For 17 crystals of space group P2/m, formation energy and lattice parameter a were calculated with vdW-DF-C09, using SIESTA. The results are collected below. The mean atomic mass is not a calculated result. It follows from the chemical formula.

| crystal | mean atomic mass (u) | formation energy (eV/atom) | a (Å) |
|---|---|---|---|
| ScInCu2O4 | 43.86 | -1.8681 | 5.66 |
| BaZrAl4Si4 | 44.88 | -0.2380 | 6.86 |
| BaZrAl4Si2Ge2 | 53.79 | -0.2603 | 6.90 |
| NbInP2Cl2 | 56.76 | -0.4522 | 6.00 |
| BaZrAl4Ge4 | 62.70 | -0.2993 | 6.95 |
| NbInP2Br2 | 71.58 | -0.3365 | 6.04 |
| FeNiPd2 | 81.84 | 0.0305 | 4.51 |
| HfPtS4 | 83.64 | -1.1428 | 5.62 |
| NbInP2I2 | 87.25 | -0.2520 | 6.15 |
| ZrHf2SnSe8 | 99.89 | -1.1197 | 6.57 |
| TaSnSe4 | 102.59 | -0.5716 | 5.91 |
| NiPdTe4 | 112.59 | -0.1830 | 5.24 |
| HfPtSe4 | 114.91 | -0.7851 | 5.95 |
| Bi4Se3S3 | 116.90 | -0.4766 | 7.10 |
| ZrHf2SnTe8 | 132.31 | -0.6475 | 7.00 |
| TaPt2SnTe8 | 142.55 | -0.1575 | 5.81 |
| HfPtTe4 | 147.33 | -0.4454 | 6.33 |

Compared crystal by crystal, formation energy and lattice parameter a follow no recognizable pattern. Bi4Se3S3 and FeNiPd2 mark the two ends of the range in lattice parameter a, with 7.10 Å and 4.51 Å.